The following shear modulus and elastic constant C13 of 11 crystals that contain zirconium were calculated with tblite 0.8.0 at the GFN1-xTB level.

\begin{tabular}{lrr}
\hline
crystal & shear modulus (GPa) & C13 (GPa) \\
\hline
ZrSi5C6 (P31m) & 87 & 103.78 \\
ZrWSe3S (P3m1) & 21 & 15.89 \\
ZrW3Se5S3 (P3m1) & 29 & 14.52 \\
ZrSi4GeN8 (I-4) & 52 & 151.77 \\
ZrTi4N5 (R-3m) & 120 & 146.89 \\
ZrSi5N8 (I-4) & 59 & 160.86 \\
ZrSi3Ge3C (P3m1) & 29 & 47.47 \\
ZrWSe4 (P-6m2) & 20 & 15.44 \\
ZrW3Se8 (P-6m2) & 27 & 13.52 \\
ZrSi5N8 (R-3m) & 148 & 139.09 \\
ZrSi4GeN8 (R3m) & 136 & 126.80 \\
\hline
\end{tabular}

ZrSi5N8 (R-3m) has the highest shear modulus in the table (148 GPa), and ZrWSe4 has the lowest shear modulus (20 GPa). Crystals with a higher shear modulus mostly have a higher elastic constant C13 as well, though not without exception. ZrSi5N8 (R-3m) and ZrSi5N8 (I-4) go against this tendency: ZrSi5N8 (R-3m) has the higher shear modulus (148 GPa against 59 GPa), yet its elastic constant C13 is lower (139.09 GPa against 160.86 GPa). The comparison of ZrSi4GeN8 (R3m) with ZrSi4GeN8 (I-4) gives one more exception. Although ZrSi4GeN8 (R3m) has the higher shear modulus of the two, 136 GPa against 52 GPa, its elastic constant C13 of 126.80 GPa is lower than the 151.77 GPa found for ZrSi4GeN8 (I-4). Averaged over the 5 crystals that contain nitrogen, the shear modulus is 103 GPa, compared with 36 GPa for the rest.